**Computed values of change in volume per atom, substitution energy and distance to the site's neighbours for lead-doped crystals**

Values of change in volume per atom, substitution energy and distance to the site's neighbours are given for 19 lead-doped crystals. All were obtained from PET-OMat-S calculations performed with UPET.

```
crystal    crystal structure                                                               defect  change in volume (%)  substitution energy (eV)  mean distance to neighbours (Å)
LiH                     R-3m  Pb-doped, −2.4% biaxial strain in the (111) plane, cell of 32 atoms                   8.0                      4.60                            2.291
LiNbO3                   R-3                                           Pb-doped, cell of 40 atoms                   6.6                      2.87                            2.472
AlGaO3                   R-3                                           Pb-doped, cell of 40 atoms                   4.6                      7.73                            2.237
Zr2TiN3                 P2/m                                           Pb-doped, cell of 24 atoms                   3.2                      6.28                            2.518
AlGa2N3               P6_3mc                                           Pb-doped, cell of 36 atoms                   3.2                      4.11                            2.232
Ga3InN4                 P3m1                                           Pb-doped, cell of 32 atoms                   3.0                      3.21                            2.200
AlNi               CsCl type                                           Pb-doped, cell of 32 atoms                   3.0                      3.09                            2.633
TiAl2               I4_1/amd                                           Pb-doped, cell of 24 atoms                   2.9                      1.74                            2.930
Ag2O               CdI2 type                                           Pb-doped, cell of 27 atoms                   2.8                     -1.80                            2.187
ZrTi3N4                Pm-3m                                           Pb-doped, cell of 32 atoms                   2.0                      8.76                            2.237
Sc5GaN6                 C2/m                                           Pb-doped, cell of 36 atoms                   1.8                      7.05                            2.346
YCuO2                   R-3m                                           Pb-doped, cell of 28 atoms                   1.6                      0.85                            2.339
TiTaAl2                 C2/m                                           Pb-doped, cell of 36 atoms                   1.5                      1.97                            2.941
Ga4In3P7                  Cm                                           Pb-doped, cell of 28 atoms                   1.2                      1.36                            2.656
AlSb             zinc blende                                           Pb-doped, cell of 54 atoms                   1.2                      1.01                            2.938
In                       bcc                                           Pb-doped, cell of 32 atoms                   0.9                      0.02                            3.374
Fe3Sn                  Fm-3m                                           Pb-doped, cell of 32 atoms                   0.9                      1.44                            2.651
Zr4CdSnC2              P-6m2                                           Pb-doped, cell of 32 atoms                   0.4                      0.53                            3.256
NaIn2TlC2              P-6m2                                           Pb-doped, cell of 24 atoms                  -0.5                      0.25                            3.627
```

The distance to the site's neighbours tends to fall as the change in volume per atom rises across the table. Although Pb-doped LiNbO3 has a larger change in volume per atom than Pb-doped Ag2O (6.6 % and 2.8 %), its distance to the site's neighbours of 2.472 Å is larger than the 2.187 Å of Pb-doped Ag2O. The change in volume per atom ranges from -0.5 % for Pb-doped NaIn2TlC2 to 8.0 % for Pb-doped LiH.